The table holds 9 crystals with the rock-salt structure. It lists their Young's modulus and Fermi velocity. The unnamed code was used to compute these with PBEsol.

| crystal | Young's modulus (GPa) | mean Fermi velocity (×10⁵ m/s) |
|---|---|---|
| ScSe | 112.84 | 6.7 |
| LaSe | 91.15 | 6.7 |
| SnN | 139.11 | 8.2 |
| ZnTe | 62.36 | 6.4 |
| TiP | 222.10 | 5.3 |
| YSe | 91.57 | 8.5 |
| LuS | 132.02 | 9.6 |
| ScS | 149.37 | 7.6 |
| SnC | 256.70 | 6.7 |

The highest Fermi velocity belongs to LuS, with 9.6 ×10⁵ m/s. The lowest belongs to TiP, with 5.3 ×10⁵ m/s. The Fermi velocity does not follow the Young's modulus in any clear way here. The series ScSe 6.7 ×10⁵ m/s, YSe 8.5 ×10⁵ m/s, LaSe 6.7 ×10⁵ m/s replaces one element by the next in its group. The Fermi velocity shows no steady direction.